# Work function and density of states near the Fermi level across films that contain tantalum

Ran 7 films that contain tantalum in VASP with PBE. The table lists the resulting work function and density of states near the Fermi level.

```
crystal        crystal structure                     film  work function (eV)  DOS within 0.2 eV of the Fermi level (states/eV per atom)
Ta2Mo3(010)                 Fmmm                    6.9 Å                4.73                                                       1.02
Ta5As3P2(100)                  –    9 Å, P at the surface                4.68                                                       0.57
Ta3Nb2W5(010)                  –  12 Å, Nb at the surface                4.61                                                       0.81
TaVC2(11-20)                R-3m                    6.2 Å                4.23                                                       0.58
Ta2WMo3(100)                   –   10 Å, W at the surface                3.93                                                       1.42
Ta2Nb4C3(100)               C2/m                    8.1 Å                3.68                                                       0.95
TaCu(11-20)                 R-3m                    5.6 Å                3.67                                                       0.95
```

Ta2WMo3(100) has the highest density of states near the Fermi level in the table, 1.42 states/eV per atom. Ta5As3P2(100) has the lowest, 0.57 states/eV per atom. Work function and density of states near the Fermi level do not follow each other here in any clear way.